Computed density of states near the Fermi level, mean nearest-neighbour distance and work function across films with (001) faces

The table below lists the density of states near the Fermi level, mean nearest-neighbour distance and work function of 8 films with (001) faces, all calculated with LDA in SIESTA.

| crystal | crystal structure | film | DOS within 0.2 eV of the Fermi level (states/eV per atom) | mean nearest-neighbour distance (Å) | work function (eV) |
|---|---|---|---|---|---|
| ZrAg(001) | P4/nmm | 13.1 Å | 1.0 | 2.8412 | 3.28 |
| CrGeTe2(001) | Pnnm | 6.1 Å | 0.5 | 2.7824 | 4.65 |
| Ti2Zn(001) | – | 11 Å, Ti at the surface | 1.3 | 2.6663 | 3.38 |
| TiCu(001) | P4/nmm | 5.8 Å | 2.2 | 2.5174 | 3.55 |
| Al2Ni(001) | Immm | 12.0 Å | 0.5 | 2.5127 | 4.08 |
| TiSi2(001) | Fddd | 10.7 Å | 0.5 | 2.4964 | 3.70 |
| Ti2N(001) | I4_1/amd | 6.6 Å | 0.7 | 2.0240 | 3.40 |
| VO2(001) | P4_2/mnm | 5.6 Å | 0.6 | 1.7705 | 4.79 |

Among these crystals, VO2(001) has the largest work function, at 4.79 eV, while ZrAg(001) has the smallest work function, at 3.28 eV. There is a general tendency for a larger work function to come with a lower density of states near the Fermi level, with some exceptions. Compare TiCu(001) with ZrAg(001): the work function is larger for TiCu(001) (3.55 eV against 3.28 eV), while the density of states near the Fermi level is higher (2.2 states/eV per atom against 1.0 states/eV per atom).